Table of volume per atom, band gap, formation energy and density for crystals of space group C2/m that contain germanium

This entry gives volume per atom, band gap, formation energy and density for 10 crystals of space group C2/m that contain germanium. The values come from r2SCAN calculations in VASP.

| crystal | volume per atom (Å³) | band gap (eV) | formation energy (eV/atom) | density (g/cm³) |
|---|---|---|---|---|
| Al4GeO8 | 9.881 | 4.767 | -3.016 | 3.989 |
| Ga4GeO8 | 10.933 | 2.956 | -2.051 | 5.602 |
| In4GeO8 | 13.312 | 1.661 | -1.742 | 6.332 |
| Ti2SiGe | 15.280 | 0.000 | -0.491 | 5.337 |
| Mg2Ge3 | 19.090 | 0.000 | 0.093 | 4.636 |
| Ge5Se3S2 | 21.108 | 0.000 | -0.135 | 5.225 |
| Ge8Se5S3 | 21.163 | 0.000 | -0.135 | 5.258 |
| Na6ZnGe2 | 24.619 | 0.000 | -0.158 | 2.612 |
| Ge4Te3Se | 25.464 | 0.248 | -0.023 | 6.132 |
| Ge3SnTe2Se2 | 25.866 | 0.235 | -0.115 | 6.016 |

The volume per atom of Ge3SnTe2Se2 is 25.866 Å³, the largest here. The volume per atom of Al4GeO8 is 9.881 Å³, the smallest here. A larger volume per atom mostly goes with a higher formation energy in this table. Na6ZnGe2 goes against this: its volume per atom is larger than that of Mg2Ge3 (24.619 Å³ against 19.090 Å³), yet its formation energy is lower (-0.158 eV/atom against 0.093 eV/atom). Mean volume per atom: 11.375 Å³ for the 3 crystals that contain oxygen, 21.799 Å³ for the rest.